Films with (10-10) faces: calculated density of states near the Fermi level and work function

In this example we consider 8 films with (10-10) faces. For each of them the density of states near the Fermi level and work function were calculated at the LDA level using SIESTA, and the results are collected in the following table. The geometry of each crystal was fixed in advance by a relaxation with PBEsol.

| crystal | crystal structure | film | DOS within 0.2 eV of the Fermi level (states/eV per atom) | work function (eV) |
|---|---|---|---|---|
| NiPd(10-10) | R-3m | 3.8 Å | 1.90 | 5.0 |
| MnPdTe2(10-10) | P-3m1 | 10.7 Å | 0.56 | 5.0 |
| CrTe(10-10) | NiAs type | 10.5 Å | 0.62 | 4.7 |
| BaTl2(10-10) | P6_3/mmc | 9.1 Å | 1.05 | 3.9 |
| Ti2NbN3(10-10) | P-3m1 | 7.8 Å | 0.54 | 3.9 |
| HfAl2(10-10) | P6_3/mmc | 9.0 Å | 0.50 | 3.8 |
| Sc2In(10-10) | P6_3/mmc | 17.3 Å | 1.17 | 3.5 |
| ZrTaNbP3(10-10) | – | 10 Å, Zr at the surface | 0.70 | 3.4 |

Among these crystals, the density of states near the Fermi level is highest for NiPd(10-10) and lowest for HfAl2(10-10), with values of 1.90 states/eV per atom and 0.50 states/eV per atom respectively. For the crystals listed, density of states near the Fermi level and work function appear to be unrelated.